Computed lattice parameter c and mean nearest-neighbour distance of crystals of space group Fmm2 that contain fluorine

The table lists the lattice parameter c and mean nearest-neighbour distance of 6 crystals of space group Fmm2 that contain fluorine. All values were calculated with PBE in CP2K.

```
crystal	c (Å)	mean nearest-neighbour distance (Å)
Ba2Rh2N3F3	7.3104	2.28
Ba2Ir2N3F3	7.3127	2.27
Ba2Ru2N3F3	7.2828	2.26
Sr2Ru2N3F3	7.2446	2.14
Ru2Pb2N3F3	7.3079	2.12
Ca2Ru2N3F3	7.3375	2.01
```

The table showed no evident trend linking the mean nearest-neighbour distance to the lattice parameter c. The lattice parameter c did not change in one direction along the series Ca2Ru2N3F3 7.3375 Å, Sr2Ru2N3F3 7.2446 Å, Ba2Ru2N3F3 7.2828 Å, although only one element moved down its group. The largest lattice parameter c in the table belonged to Ca2Ru2N3F3 (7.3375 Å), the smallest to Sr2Ru2N3F3 (7.2446 Å).